## Point defects in crystals that contain oxygen, change in volume per atom and maximum gap near the Fermi level

Calculated change in volume per atom and maximum gap near the Fermi level of 8 point defects in crystals that contain oxygen are given below. Method: PBEsol. Program: VASP.

\begin{tabular}{lrrrr}
\hline
crystal & crystal structure & defect & change in volume (\%) & max. gap near the Fermi level (eV) \\
\hline
MgO & rock salt & 6.25\% F & 3.5 & 4.1 \\
Li2BiAsO6 & R3 & Si-doped, cell of 40 atoms & -0.9 & 1.5 \\
MgZnO2 & Cm & 16.7\% Cu & -0.3 & 0.9 \\
HfTiO4 & Cm & 25\% Nb & 1.8 & 3.2 \\
SiO2 & P4\_32\_12 & 25\% B & -12.5 & 5.5 \\
Si3GeO8 & P-4 & Al-doped, cell of 24 atoms & 5.4 & 4.8 \\
ScInCu2O4 & P-3m1 & N-doped, cell of 32 atoms & 0.3 & 0.6 \\
SnSe2O6 & Pa-3 & Ge-doped, cell of 36 atoms & -4.4 & 3.1 \\
\hline
\end{tabular}

In this table, change in volume per atom does not follow maximum gap near the Fermi level in any clear way. Maximum gap near the Fermi level: maximum 5.5 eV (SiO2 with 25% B), minimum 0.6 eV (N-doped ScInCu2O4).